Computed bulk modulus, elastic constant C13, maximum zone-centre phonon frequency without LO shift and longitudinal speed of sound for crystals of four elements

Listed below are 8 crystals of four elements together with their bulk modulus, elastic constant C13, maximum zone-centre phonon frequency without LO shift and longitudinal speed of sound. These quantities were computed at the SevenNet-l3i5 level, and SevenNet was used for all calculations.

| crystal | bulk modulus (GPa) | C13 (GPa) | max. phonon at Γ, no LO shift (cm⁻¹) | longitudinal speed of sound (km/s) |
|---|---|---|---|---|
| YAlIn2O6 (R3) | 148.75 | 91.3 | 625.87 | 6.30 |
| Ta3Nb3AlPt (R3) | 192.30 | 167.6 | 291.19 | 4.56 |
| Ba2NbInO6 (P4/mmm) | 128.20 | 73.7 | 712.09 | 5.95 |
| LaYMn2O6 (P-3m1) | 143.61 | 117.5 | 728.16 | 6.47 |
| LaFeSO2 (P4/mmm) | 105.47 | 40.3 | 462.70 | 5.34 |
| CaSn2PbO6 (P4/mmm) | 145.40 | 80.9 | 746.16 | 5.96 |
| Ba2SrNb3O9 (P-3m1) | 168.44 | 129.7 | 580.76 | 6.60 |
| Ga3InCu4O8 (P-3m1) | 147.38 | 108.7 | 700.49 | 5.92 |

Crystals with a higher elastic constant C13 tend to have a higher bulk modulus as well. An exception is found for LaYMn2O6 and YAlIn2O6. The elastic constant C13 of LaYMn2O6 is higher (117.5 GPa against 91.3 GPa), yet its bulk modulus is lower (143.61 GPa against 148.75 GPa). When the crystals are grouped, the 3 that contain niobium show a mean elastic constant C13 of 123.7 GPa, while the remainder show 87.7 GPa.